### Calculated maximum gap near the Fermi level and maximum atomic spin moment of indium-doped crystals

The table lists the calculated maximum gap near the Fermi level and maximum atomic spin moment of 15 indium-doped crystals, obtained at the HSE06 level with VASP 6.6.1. The calculations started from structures that had already been relaxed with PBE.

<table>
<tr><th>crystal</th><th>crystal structure</th><th>defect</th><th>max. gap near the Fermi level (eV)</th><th>max. spin moment of an atom (μB)</th></tr>
<tr><td>SiGe</td><td>zinc blende</td><td>In-doped, cell of 54 atoms</td><td>0.828</td><td>0.066</td></tr>
<tr><td>HfO2</td><td>P4_2/nmc</td><td>In-doped, cell of 24 atoms</td><td>5.168</td><td>0.070</td></tr>
<tr><td>GeSnSe4</td><td>I-4</td><td>In-doped, +1.5% biaxial strain in the (001) plane, cell of 30 atoms</td><td>1.972</td><td>0.082</td></tr>
<tr><td>ZnGa2Se4</td><td>I-4</td><td>In-doped, +3% biaxial strain in the (001) plane, cell of 35 atoms</td><td>1.671</td><td>0.113</td></tr>
<tr><td>Cs2SnCl6</td><td>Fm-3m</td><td>In-doped, cell of 36 atoms</td><td>3.662</td><td>0.113</td></tr>
<tr><td>Ge3N4</td><td>Fd-3m</td><td>In-doped, cell of 28 atoms</td><td>2.206</td><td>0.171</td></tr>
<tr><td>Si2GeO6</td><td>C2</td><td>In-doped, cell of 36 atoms</td><td>5.359</td><td>0.172</td></tr>
<tr><td>SiGeO4</td><td>I-4</td><td>In-doped, +2.25% biaxial strain in the (001) plane, cell of 24 atoms</td><td>4.706</td><td>0.194</td></tr>
<tr><td>Si3Ge3N8</td><td>Cc</td><td>In-doped, cell of 28 atoms</td><td>3.271</td><td>0.219</td></tr>
<tr><td>CuAgHgI4</td><td>P222</td><td>In-doped, cell of 28 atoms</td><td>0.962</td><td>0.237</td></tr>
<tr><td>MgTe</td><td>wurtzite</td><td>In-doped, cell of 36 atoms</td><td>1.641</td><td>0.246</td></tr>
<tr><td>Mg3Te2Se</td><td>P6_3mc</td><td>In-doped, cell of 36 atoms</td><td>1.826</td><td>0.253</td></tr>
<tr><td>SnSiO4</td><td>C222_1</td><td>In-doped, cell of 24 atoms</td><td>3.390</td><td>0.342</td></tr>
<tr><td>MgZnF4</td><td>Cmmm</td><td>In-doped, cell of 24 atoms</td><td>4.974</td><td>0.501</td></tr>
<tr><td>MgMnTe2</td><td>P-4m2</td><td>In-doped, cell of 32 atoms</td><td>1.550</td><td>4.422</td></tr>
</table>

Knowing the maximum gap near the Fermi level of a crystal here said little about its maximum atomic spin moment. The mean maximum gap near the Fermi level was 4.656 eV for the 4 crystals that contain oxygen and 2.233 eV for the remainder.